Here are 12 crystals that contain phosphorus, each with its formation energy and mean nearest-neighbour distance as calculated using PBEsol in VASP.

```json
[
  {"crystal": "B4P3N", "structure": "P-43m", "formation energy (eV/atom)": -0.3325, "mean nearest-neighbour distance (Å)": 1.781},
  {"crystal": "LiTaAlP3", "structure": "Ama2", "formation energy (eV/atom)": -0.3109, "mean nearest-neighbour distance (Å)": 2.386},
  {"crystal": "Ga6Sb3AsP2", "structure": "P3m1", "formation energy (eV/atom)": -0.1823, "mean nearest-neighbour distance (Å)": 2.473},
  {"crystal": "Nb2AsP", "structure": "Pmm2", "formation energy (eV/atom)": -0.9164, "mean nearest-neighbour distance (Å)": 2.548},
  {"crystal": "TaW2MoP4", "structure": "Amm2", "formation energy (eV/atom)": -0.6898, "mean nearest-neighbour distance (Å)": 2.456},
  {"crystal": "KSn2PCl6", "structure": "P4/mmm", "formation energy (eV/atom)": -0.5898, "mean nearest-neighbour distance (Å)": 2.858},
  {"crystal": "RbInPbP2", "structure": "P-4m2", "formation energy (eV/atom)": -0.0430, "mean nearest-neighbour distance (Å)": 2.904},
  {"crystal": "BaSrPt2AsP", "structure": "P-3m1", "formation energy (eV/atom)": -1.0130, "mean nearest-neighbour distance (Å)": 2.720},
  {"crystal": "Ga6Sb2AsP3", "structure": "Pm", "formation energy (eV/atom)": -0.2399, "mean nearest-neighbour distance (Å)": 2.413},
  {"crystal": "GaFeP2O6", "structure": "R3m", "formation energy (eV/atom)": -1.5531, "mean nearest-neighbour distance (Å)": 1.701},
  {"crystal": "Al2In4Sb3P3", "structure": "P3m1", "formation energy (eV/atom)": -0.1366, "mean nearest-neighbour distance (Å)": 2.572},
  {"crystal": "In4SbP2N", "structure": "Pmm2", "formation energy (eV/atom)": -0.0138, "mean nearest-neighbour distance (Å)": 2.394}
]
```

For mean nearest-neighbour distance, RbInPbP2 sits at the upper end of the table with 2.904 Å and GaFeP2O6 at the lower end with 1.701 Å. As far as this table goes, the mean nearest-neighbour distance and the formation energy seem to be unrelated.